Calculated Poisson's ratio, transverse speed of sound and minimum optical phonon frequency of crystals of space group Imm2

This entry collects the Poisson's ratio, transverse speed of sound and minimum optical phonon frequency of 10 crystals of space group Imm2. The values are results of PET-OMat-S calculations performed with UPET 0.3.1.

```
crystal     Poisson's ratio  transverse speed of sound (km/s)  min. optical phonon at Γ (cm⁻¹)
HgPb2Te3             0.2560                               1.2                             15.0
GaIn2Sb3             0.2802                               1.9                             35.8
GaIn2Sb2As           0.2726                               2.1                             41.8
Zn3Te2Se             0.2943                               2.0                             49.7
In2BSbAs2            0.2595                               2.4                             52.1
AlIn2As2P            0.2733                               2.6                             52.4
GaIn2SbN2            0.3186                               2.3                             77.5
Ta2SeC               0.2465                               3.1                             88.6
LaNdAl2Si2           0.2295                               3.3                            100.0
TiTaN2               0.2236                               4.4                            248.0
```

Crystals with a higher transverse speed of sound tend, on the whole, to have a higher minimum optical phonon frequency as well. Compare GaIn2Sb2As and Zn3Te2Se: the transverse speed of sound is higher for GaIn2Sb2As (2.1 km/s against 2.0 km/s), whereas the minimum optical phonon frequency of GaIn2Sb2As is lower (41.8 cm⁻¹ against 49.7 cm⁻¹). This does not follow the tendency. The minimum optical phonon frequency ranges from 15.0 cm⁻¹ for HgPb2Te3 to 248.0 cm⁻¹ for TiTaN2.